Calculated substitution energy and change in volume per atom of phosphorus-doped crystals that contain sulfur

Calculations with PET-OMAD-S, carried out in UPET 0.3.1, yielded the substitution energy and change in volume per atom of the 14 phosphorus-doped crystals that contain sulfur shown in the table.

| crystal | crystal structure | defect | substitution energy (eV) | change in volume (%) |
|---|---|---|---|---|
| ZnS | zinc blende | P-doped, cell of 32 atoms | 2.089 | 0.39 |
| MoSn3S8 | R-3m | P-doped, cell of 24 atoms | 1.407 | −0.79 |
| Pb3Se2S | I4/mmm | P-doped, cell of 30 atoms | 1.355 | −1.10 |
| CdCu2SnS4 | I-42m | P-doped, cell of 32 atoms | 1.032 | 0.00 |
| Cu2S | I4_1/amd | P-doped, +0.75% biaxial strain in the (001) plane, cell of 24 atoms | 0.775 | −0.50 |
| TiS | WC type | P-doped, cell of 54 atoms | 0.772 | 0.17 |
| Cu3AsS4 | Pmn2_1 | P-doped, cell of 32 atoms | 0.748 | 0.06 |
| PbS2 | I4/mcm | P-doped, cell of 24 atoms | 0.703 | 0.04 |
| Zn4Cd2Te3S3 | Cm | P-doped, cell of 36 atoms | 0.685 | −1.94 |
| Ta4SeS | P4mm | P-doped, cell of 24 atoms | 0.596 | −0.32 |
| V5S4 | I4/m | P-doped, cell of 27 atoms | 0.467 | 0.20 |
| SbAsTe2S | R3m | P-doped, cell of 35 atoms | 0.384 | −1.36 |
| Cu2GeSe2S | Cmc2_1 | P-doped, cell of 36 atoms | 0.304 | −0.23 |
| Zr4Al2CS | P-3m1 | P-doped, cell of 32 atoms | −0.356 | 2.26 |

Values of change in volume per atom extend from −1.94 %, calculated for P-doped Zn4Cd2Te3S3, up to 2.26 %, calculated for P-doped Zr4Al2CS. The change in volume per atom shows no clear dependence on the substitution energy among these crystals.

All defects are taken as neutral. Their energies are given for atoms exchanged with the pure elements.